# Crystals that contain chlorine: calculated band gaps

The table below lists the band gaps of 15 crystals that contain chlorine, which I calculated with HSE06 in VASP. All structures had been relaxed with rev-vdW-DF2 first, and the calculations here were done on those. Unlike the other columns, the mean atomic mass came from the formula alone.

```json
[
  {"crystal": "CuSn2SbCl8 (P4mm)", "mean atomic mass (u)": 59, "band gap (eV)": 1.274},
  {"crystal": "AlClO (Pmmn)", "mean atomic mass (u)": 26, "band gap (eV)": 7.221},
  {"crystal": "CoIrCl6 (C2)", "mean atomic mass (u)": 58, "band gap (eV)": 2.273},
  {"crystal": "CoCl3 (P6_3/mcm)", "mean atomic mass (u)": 41, "band gap (eV)": 2.973},
  {"crystal": "Co2BrCl5 (Amm2)", "mean atomic mass (u)": 47, "band gap (eV)": 2.658},
  {"crystal": "Mg2NCl (P-6m2)", "mean atomic mass (u)": 25, "band gap (eV)": 0.000},
  {"crystal": "CrAlCl2O2 (Pmm2)", "mean atomic mass (u)": 30, "band gap (eV)": 3.639},
  {"crystal": "Al2PCl (P-6m2)", "mean atomic mass (u)": 30, "band gap (eV)": 0.000},
  {"crystal": "Ge3SnAsS2Cl (Pm)", "mean atomic mass (u)": 64, "band gap (eV)": 0.836},
  {"crystal": "Bi2PCl (P3m1)", "mean atomic mass (u)": 121, "band gap (eV)": 0.000},
  {"crystal": "Al2PCl (P3m1)", "mean atomic mass (u)": 30, "band gap (eV)": 1.209},
  {"crystal": "Mn2As3P2Cl3 (P31m)", "mean atomic mass (u)": 50, "band gap (eV)": 0.000},
  {"crystal": "FeClO (P2/c)", "mean atomic mass (u)": 36, "band gap (eV)": 2.763},
  {"crystal": "Co2Br5Cl (Amm2)", "mean atomic mass (u)": 69, "band gap (eV)": 2.168},
  {"crystal": "CdSnCl4 (C2/m)", "mean atomic mass (u)": 62, "band gap (eV)": 3.784}
]
```

For the 3 crystals that contain oxygen, the band gap averaged 4.541 eV, compared with 1.431 eV for the remaining ones. Plotting the band gap against the mean atomic mass for these crystals gave no clear pattern.